Point defects in crystals that contain aluminium and their calculated maximum atomic spin moment and gap between filled and empty levels

Listed here are 6 point defects in crystals that contain aluminium together with their maximum atomic spin moment and gap between filled and empty levels, which were computed with MS2 using GPAW 26.7.0. The calculations start from structures that had already been relaxed with PBE.

```
crystal,crystal structure,defect,max. spin moment of an atom (μB),gap between filled and empty levels (eV)
TaAlPb2O6,P4/mmm,"O vacancy (next to 2 Ta), cell of 29 atoms",0.00,0.000
GaAlAs2,Cm,"Al vacancy (site 3 of 3), cell of 23 atoms",0.15,0.000
Al4GaP5,I-4,"Al vacancy, cell of 29 atoms",0.23,0.498
Mg2NbAlO6,R3,25% Au,0.48,0.000
Al3Ga2As2P3,Imm2,"P interstitial, cell of 31 atoms",0.14,0.208
Al4PN3,Pm,"Al vacancy (site 4 of 4), +1.5% biaxial strain in the (001) plane, cell of 31 atoms",0.21,0.089
```

The maximum atomic spin moment ranges from 0.00 μB for the O vacancy in TaAlPb2O6 up to 0.48 μB for Mg2NbAlO6 with 25% Au. Within this set, knowing the gap between filled and empty levels of a crystal says little about its maximum atomic spin moment.